### Calculated elastic constant C13, maximum zone-centre phonon frequency without LO shift and elastic constant C12 across crystals that contain chlorine

We compute the elastic constant C13, maximum zone-centre phonon frequency without LO shift and elastic constant C12 of 13 crystals that contain chlorine with PET-MAD-S 1.6, using UPET 0.3.1, and collect the results in the table.

| crystal | C13 (GPa) | max. phonon at Γ, no LO shift (cm⁻¹) | C12 (GPa) |
|---|---|---|---|
| Cu2ClF (P4/mmm) | 72.71 | 314.84 | 68 |
| LaSc2S4Cl (P4/mmm) | 34.86 | 334.35 | 61 |
| CuAgCl2 (P4/mmm) | 46.43 | 229.88 | 53 |
| Cd2AsCl (P3m1) | 17.76 | 222.30 | 42 |
| Na2Zr3Cl8 (R3m) | 17.29 | 295.65 | 25 |
| Cs2AgAsCl6 (P4/mmm) | 13.10 | 245.92 | 24 |
| NaLiCl2 (P4/mmm) | 15.71 | 246.13 | 22 |
| NaCaLaCl6 (P312) | 21.42 | 267.81 | 21 |
| Rb2CuBiCl6 (P4/mmm) | 19.92 | 236.96 | 17 |
| CsAgClF (P4/mmm) | 10.46 | 338.03 | 17 |
| Rb4HCl3 (P4/mmm) | 4.07 | 553.24 | 15 |
| Tl3Br2Cl (P-6m2) | 15.73 | 139.75 | 15 |
| SrLi4Se2Cl2 (P4/mmm) | 16.62 | 471.63 | 14 |

Crystals with a higher elastic constant C12 mostly have a higher elastic constant C13 as well. Cs2AgAsCl6 and Rb2CuBiCl6 run against this tendency: Cs2AgAsCl6 has the higher elastic constant C12 of the two (24 GPa against 17 GPa), yet its elastic constant C13, 13.10 GPa, is lower than that of Rb2CuBiCl6, 19.92 GPa. The 3 crystals that contain copper have a mean elastic constant C12 of 46 GPa, the others one of 26 GPa.